# Films with (001) faces: electron affinity and ionisation energy

Below are the electron affinity and ionisation energy of 8 films with (001) faces. All values come from WC calculations run in PySCF 2.15.1. For the structures, we relied on a prior relaxation with PBEsol.

| crystal | crystal structure | film | electron affinity (eV) | ionisation energy (eV) |
|---|---|---|---|---|
| CsKH2(001) | – | 11 Å, Cs at the surface | 0.40 | 1.86 |
| KH(001) | – | 11 Å, K at the surface | 0.70 | 4.01 |
| SnTe(001) | rock salt | 12.6 Å | 3.70 | 4.06 |
| BaSe(001) | rock salt | 13.1 Å | 2.42 | 4.29 |
| PbTe(001) | rock salt | 9.7 Å | 3.80 | 4.52 |
| RhAsTe(001) | – | 12 Å, As at the surface | 4.67 | 4.79 |
| Rh4SbAs3Te4(001) | – | 12 Å, Sb at the surface | 4.65 | 4.86 |
| Rh4As3PTe4(001) | – | 12 Å, P at the surface | 4.79 | 4.87 |

For the ionisation energy, the range runs from 1.86 eV for CsKH2(001) up to 4.87 eV for Rh4As3PTe4(001). Crystals with a higher ionisation energy tend to have a larger electron affinity as well, though not in every case. For BaSe(001) against SnTe(001) it works the other way: the higher ionisation energy belongs to BaSe(001) (4.29 eV against 4.06 eV), but the electron affinity of BaSe(001) is smaller (2.42 eV against 3.70 eV). If we take only the 5 crystals that contain tellurium, the mean ionisation energy is 4.62 eV. For the rest it is 3.39 eV. With ionisation energies of 4.01 eV and 4.06 eV, KH(001) and SnTe(001) are almost level, but the electron affinity separates them clearly: 0.70 eV against 3.70 eV.